For 9 crystals of space group Fmm2, the table lists density, band gap and mean nearest-neighbour distance. These are calculated values, obtained with r2SCAN in GPAW. The mean atomic mass isn't a calculated result, of course: it follows directly from the formula.

```
crystal	density (g/cm³)	band gap (eV)	mean nearest-neighbour distance (Å)	mean atomic mass (u)
Si3Ge	2.961	0.32	2.37	39
Si3Sn	3.407	0.29	2.42	51
Cs4Si3Te3	3.837	0.00	3.02	100
ZnCu2GeSe2S2	5.022	0.38	2.31	61
ZnAg2GeSe2S2	5.176	0.41	2.37	72
In4TeSe2S	5.597	0.15	2.79	97
Cu3SbTe4	6.136	0.00	2.59	103
ZnAu2GeSe2S2	6.836	0.00	2.37	94
Ta10Si3Ge3	13.504	0.00	2.60	132
```

The table suggests that the mean atomic mass tends to be lower in crystals whose band gap is larger, at least as a rule. There are exceptions, such as ZnAg2GeSe2S2 compared with Si3Ge. The band gap is larger for ZnAg2GeSe2S2, at 0.41 eV rather than 0.32 eV, and yet the mean atomic mass is higher, at 72 u rather than 39 u.